### A table of point defects in crystals that contain chlorine and their gap between filled and empty levels and maximum atomic spin moment

CP2K 2026.2 was used to compute the gap between filled and empty levels and maximum atomic spin moment of 10 point defects in crystals that contain chlorine with PBEsol. The table collects the results. These calculations start from structures that were already relaxed with r2SCAN.

| crystal | crystal structure | defect | gap between filled and empty levels (eV) | max. spin moment of an atom (μB) |
|---|---|---|---|---|
| SrClF | P4/nmm | Te-doped, cell of 24 atoms | 0.0 | 0.759 |
| K2PdCl4 | P4/mmm | K vacancy, cell of 27 atoms | 0.0 | 0.148 |
| LiNbCl6 | R-3 | W-doped, cell of 32 atoms | 0.0 | 0.778 |
| Ba2BiSbCl2O4 | Amm2 | Bi-on-Ba antisite (site 2 of 2), cell of 30 atoms | 0.2 | 0.692 |
| KFeCl4 | P2_1/c | S-doped, cell of 24 atoms | 0.2 | 3.901 |
| K2BrCl | R-3m | Se-doped, cell of 28 atoms | 0.2 | 0.942 |
| YClO | P4/nmm | Cl vacancy, cell of 23 atoms | 0.3 | 0.238 |
| Cs2LiYCl6 | Fm-3m | Cl vacancy, cell of 29 atoms | 0.6 | 0.713 |
| K2PtCl4 | P4/mmm | Sb-doped, cell of 28 atoms | 0.7 | 0.876 |
| Cs2PtCl3F3 | Fmm2 | Cl vacancy (site 2 of 2), cell of 35 atoms | 1.1 | 0.670 |

Does the gap between filled and empty levels follow the maximum atomic spin moment here? Not in any clear way.